Calculations with PET-OMAD-S, carried out in UPET 0.3.1, provided the volume per atom and density of the 17 crystals that contain indium given in the table.

```
crystal           structure  volume per atom (Å³)  density (g/cm³)
GaIn2BN4               P3m1                  12.1              6.3
ScInO3                 C2/m                  12.6              5.5
InAlN2               Pmn2_1                  12.7              5.5
V3In3N8                 P-6                  14.7              4.9
InFePN                 Pmm2                  15.1              5.9
Al2In3AsN4              R3m                  15.6              5.6
InAg7O4                C2/m                  17.3              7.5
Zr4In2BO              P-3m1                  18.0              7.2
InAg2                  Cmcm                  18.2             10.0
AlIn2SbN2              P3m1                  18.2              6.2
InAgS2                 R-3m                  19.1              6.2
AlIn3As2P2               Cm                  25.3              4.8
In2Ge          antifluorite                  25.9              6.5
Na4MgInPb2            P-6m2                  29.2              4.6
InCuTe2                P3m1                  29.6              6.1
InTe                   C2/m                  29.9              6.7
Cs2InAgBr3Cl3          Fmm2                  30.3              4.6
```

The largest volume per atom in the table is found for Cs2InAgBr3Cl3, at 30.3 Å³, and the smallest for GaIn2BN4, at 12.1 Å³. For the crystals in the table, the volume per atom gives no clear indication of the density. For each crystal, the density equals the mean atomic mass divided by the volume per atom. A factor of 1.6605 converts this quotient from u/Å³ to g/cm³. Averaged over the 6 crystals that contain nitrogen, the volume per atom is 14.7 Å³. For the other crystals, the average is 23.2 Å³.